### Maximum atomic spin moment and volume per atom of crystals of space group P4/mmm

For 7 crystals of space group P4/mmm we compute the maximum atomic spin moment and volume per atom with WC, using SIESTA, and collect the results in the table below.

```
crystal	max. spin moment of an atom (μB)	volume per atom (Å³)
Ba2CoNiO5	2.39	13.1
HfFe2W	1.14	14.2
Mn2Fe3Ni	2.38	10.9
FeNi	2.59	10.8
FeCu	2.51	11.4
CoAg	1.81	13.9
FeCo3	2.54	10.7
```

The maximum atomic spin moment spans a range from 1.14 μB for HfFe2W to 2.59 μB for FeNi. As a rule, though not without exception, the crystals with the larger volume per atom show the smaller maximum atomic spin moment. One exception concerns Ba2CoNiO5 and Mn2Fe3Ni: Ba2CoNiO5 has the larger volume per atom, 13.1 Å³ compared with 10.9 Å³, but its maximum atomic spin moment, 2.39 μB, is larger than the 2.38 μB of Mn2Fe3Ni. If we separate the 3 crystals that contain nickel from the rest, their mean maximum atomic spin moment is 2.45 μB, against 2.00 μB for the remainder.